Calculated volume per atom and density of states near the Fermi level of crystals that contain niobium

The following values of the volume per atom and density of states near the Fermi level refer to 11 crystals that contain niobium and were obtained from PBEsol calculations performed with VASP 6.6.1. Unlike the other columns, the mean atomic mass is obtained from the formula alone and not from the calculations.

\begin{tabular}{lrrrr}
\hline
crystal & structure & volume per atom (Å³) & DOS within 0.2 eV of the Fermi level (states/eV per atom) & mean atomic mass (u) \\
\hline
ZrNbSi2 & Pmmm & 16.4 & 0.6 & 60.1 \\
ZrNb3C4 & Cmmm & 11.4 & 0.4 & 52.2 \\
ZrNb4N5 & Immm & 10.8 & 0.4 & 53.3 \\
NbCrC & P3m1 & 11.7 & 0.5 & 52.3 \\
TaNb4N5 & Cm & 10.6 & 0.1 & 62.3 \\
Nb6W & Fmmm & 17.1 & 1.2 & 105.9 \\
NbMnSi2 & P2\_1 & 13.6 & 0.7 & 51.0 \\
TaNbSe8 & P422 & 22.1 & 0.3 & 90.6 \\
BaNb2PbO6 & P4mm & 13.4 & 0.3 & 62.6 \\
TiTaNb2Si4 & Pmm2 & 15.3 & 0.5 & 65.9 \\
NbCrC2 & P4/mmm & 9.9 & 0.6 & 42.2 \\
\hline
\end{tabular}

- Among the crystals listed, TaNbSe8 has the largest volume per atom, at 22.1 Å³, and NbCrC2 the smallest, at 9.9 Å³.
- Crystals with a higher mean atomic mass tend, on the whole, to have a larger volume per atom as well.
- The tendency does not hold for TaNb4N5 and NbMnSi2. With a mean atomic mass of 62.3 u, TaNb4N5 exceeds NbMnSi2 (51.0 u) in this respect, but its volume per atom of 10.6 Å³ is smaller than that of NbMnSi2, which is 13.6 Å³.
- Separating the 3 crystals that contain carbon from the others gives mean volume per atom values of 11.0 Å³ and 14.9 Å³ respectively.